This table gives calculated values of density, effective electron mass, volume per atom and formation energy for 15 crystals that contain gallium. The calculations were done with PBE in VASP.

| crystal | structure | density (g/cm³) | electron mass (mₑ) | volume per atom (Å³) | formation energy (eV/atom) |
|---|---|---|---|---|---|
| Al2GaBN4 | Aem2 | 4.13 | 0.47 | 9.571 | -0.95 |
| LiGaF4 | R-3m | 4.01 | 0.59 | 10.546 | -2.53 |
| ScGaN2 | C2/m | 5.51 | 0.42 | 10.749 | -0.91 |
| Al5GaN6 | P31m | 3.69 | 0.28 | 10.818 | -1.25 |
| Al3Ga5N8 | P3m1 | 4.96 | 0.22 | 11.337 | -0.81 |
| GaIn3O6 | R3 | 6.83 | 0.15 | 12.410 | -1.60 |
| AlGaInB3P3N3 | P3 | 4.18 | 0.26 | 12.537 | -0.44 |
| ScTa2GaO8 | Cm | 6.38 | 3.26 | 13.120 | -2.68 |
| Sc2GaInN4 | R3m | 4.80 | 0.20 | 14.293 | -0.85 |
| GaP | R-3m | 3.98 | 0.26 | 20.995 | -0.29 |
| AlGa2InP4 | Pm | 3.79 | 0.12 | 22.183 | -0.40 |
| Ga5In3P8 | P3m1 | 4.26 | 0.13 | 22.915 | -0.31 |
| Al2Ga6As7P | Cm | 4.58 | 0.04 | 23.313 | -0.39 |
| GaAlAs2 | R3m | 4.32 | 0.05 | 23.666 | -0.42 |
| GaSbTe3 | Cc | 5.30 | 0.58 | 36.018 | -0.15 |

The largest volume per atom in this table is that of GaSbTe3, 36.018 Å³, while the smallest is that of Al2GaBN4, 9.571 Å³. As a rule, crystals with a larger volume per atom also have a higher formation energy, though there are exceptions. Compare ScTa2GaO8 with ScGaN2. Although ScTa2GaO8 has the larger volume per atom of the two (13.120 Å³ and 10.749 Å³), its formation energy of -2.68 eV/atom is lower than the -0.91 eV/atom of ScGaN2. The volume per atom of GaIn3O6 is 12.410 Å³, very close to the 12.537 Å³ of AlGaInB3P3N3. Their formation energy, on the other hand, is quite different, at -1.60 eV/atom and -0.44 eV/atom.